### Maximum instantaneous d-shell moment, quasiparticle mass enhancement and maximum lasting d-shell moment of crystals of space group P4/mmm that contain silicon

This table brings together 8 crystals of space group P4/mmm that contain silicon and their maximum instantaneous d-shell moment, quasiparticle mass enhancement and maximum lasting d-shell moment. The numbers come from PBEsol+DMFT calculations run in w2dynamics 1.1.5 on the bands of Quantum ESPRESSO 7.5. All calculations start from crystal structures relaxed with r2SCAN. DMFT describes the paramagnet at 600 K.

```
crystal   max. instantaneous moment of a d shell (μB)  mass enhancement  max. lasting moment of a d shell (μB)
FeSi2                                           1.573             1.348                                   0.20
CdCo2Si                                         1.331             1.495                                   0.19
AlFe5Si4                                        1.558             1.259                                   0.12
Ni5SiAs                                         0.997             1.331                                   0.06
RuSi2                                           1.394             1.078                                   0.05
NiSiGe                                          0.988             1.083                                   0.05
NiPdSi4                                         0.980             1.037                                   0.05
NiIrSi4                                         0.966             1.023                                   0.00
```

Looking down the quasiparticle mass enhancement column, the largest value belongs to CdCo2Si (1.495) and the smallest to NiIrSi4 (1.023). The maximum lasting d-shell moment and the quasiparticle mass enhancement mostly go up together in this table: a larger maximum lasting d-shell moment usually comes with a larger quasiparticle mass enhancement. Not every crystal fits, though. FeSi2 has a larger maximum lasting d-shell moment than CdCo2Si (0.20 μB against 0.19 μB), yet a smaller quasiparticle mass enhancement (1.348 against 1.495). Taking the 4 crystals that contain nickel on their own, their quasiparticle mass enhancement averages 1.119. For the remaining crystals the mean is 1.295.